## Computed formation energy, density and volume per atom, crystals that contain nitrogen

Given: the formation energy, density and volume per atom of 16 crystals that contain nitrogen, as calculated with r2SCAN in the unnamed plane-wave code. The formula alone fixes the mean atomic mass, so it is not a result of the calculations.

```
crystal,formation energy (eV/atom),mean atomic mass (u),density (g/cm³),volume per atom (Å³)
ZnGeN2 (P3m1),-0.12,41.51,6.0,11.53
Ga3In2N5 (C2),-0.39,50.88,6.5,12.91
Zr3HfN4 (Pm-3m),-1.93,63.52,8.8,11.94
AlB3AsN3 (P3m1),-0.77,22.04,4.1,8.96
ZnGeN2 (Ima2),0.13,41.51,5.1,13.41
YScInN3 (Amm2),-1.28,48.45,5.3,15.09
BeGeN2 (I-42d),-0.76,27.41,5.0,9.19
W2MoN3 (P-6m2),-0.26,84.28,13.7,10.18
In4As2PN (P1),-0.19,81.76,5.6,24.09
TaMo2N3 (P6_3/mmc),-0.68,69.15,11.2,10.24
GaAgBrN (R3m),-0.27,67.88,6.5,17.25
Li2Pt3SN8 (R-3m),0.65,53.09,8.1,10.84
Ba4Bi2PN (Amm2),-0.79,126.53,5.9,35.86
Ta6C2N (P312),-0.80,124.86,15.2,13.60
ZrV6N7 (R-3),-1.24,35.35,6.4,9.24
Mg4Si3SnN8 (R3m),-0.81,25.77,3.7,11.55
```

The density ranges from 3.7 g/cm³ for Mg4Si3SnN8 to 15.2 g/cm³ for Ta6C2N. Crystals with a higher mean atomic mass mostly have a higher density.

An exception: Ba4Bi2PN has a higher mean atomic mass than Zr3HfN4 (126.53 u against 63.52 u), and still its density of 5.9 g/cm³ is lower than that of Zr3HfN4, 8.8 g/cm³. Why is Ba4Bi2PN less dense than Zr3HfN4 despite its heavier atoms? Each atom takes up more room, 35.86 Å³ against 11.94 Å³, and density is mean atomic mass divided by volume per atom.